**Computed distance to the site's neighbours, change in volume per atom and maximum gap near the Fermi level of gallium-doped crystals**

This table gives calculated values of the distance to the site's neighbours, change in volume per atom and maximum gap near the Fermi level for 8 gallium-doped crystals. All values come from PBEsol calculations run in the unnamed code.

| crystal | crystal structure | defect | mean distance to neighbours (Å) | change in volume (%) | max. gap near the Fermi level (eV) |
|---|---|---|---|---|---|
| Pb3O4 | Pbam | Ga-doped, cell of 28 atoms | 2.31 | 2.466 | 0.9 |
| Zn3Al2SnO8 | Cm | Ga-doped, cell of 28 atoms | 1.93 | 1.145 | 1.6 |
| ZnBeTe2 | I-42d | Ga-doped, cell of 32 atoms | 2.75 | 1.037 | 0.9 |
| MnSiN2 | Pna2_1 | Ga-doped, cell of 32 atoms | 1.92 | 0.909 | 1.2 |
| CuSbS2 | Pnma | Ga-doped, cell of 32 atoms | 2.21 | 0.104 | 0.6 |
| CdTe | wurtzite | Ga-doped, cell of 36 atoms | 2.74 | -0.012 | 0.5 |
| CdSnP2 | I-42d | Ga-doped, cell of 40 atoms | 2.37 | -1.322 | 0.4 |
| HfTiO4 | F-43m | Ga-doped, cell of 24 atoms | 1.83 | -2.490 | 4.2 |

The maximum gap near the Fermi level and the distance to the site's neighbours tend to move in opposite directions in this table, although not every pair of crystals follows the pattern. Not every pair fits. Take Ga-doped ZnBeTe2 (maximum gap near the Fermi level 0.9 eV, distance to the site's neighbours 2.75 Å) and Ga-doped CdSnP2 (maximum gap near the Fermi level 0.4 eV, distance to the site's neighbours 2.37 Å): Ga-doped ZnBeTe2 has the larger maximum gap near the Fermi level, yet its distance to the site's neighbours is larger. Averaged over the 3 crystals that contain oxygen, the distance to the site's neighbours comes to 2.02 Å. The other crystals average 2.40 Å. The distance to the site's neighbours ranges from 1.83 Å for Ga-doped HfTiO4 to 2.75 Å for Ga-doped ZnBeTe2.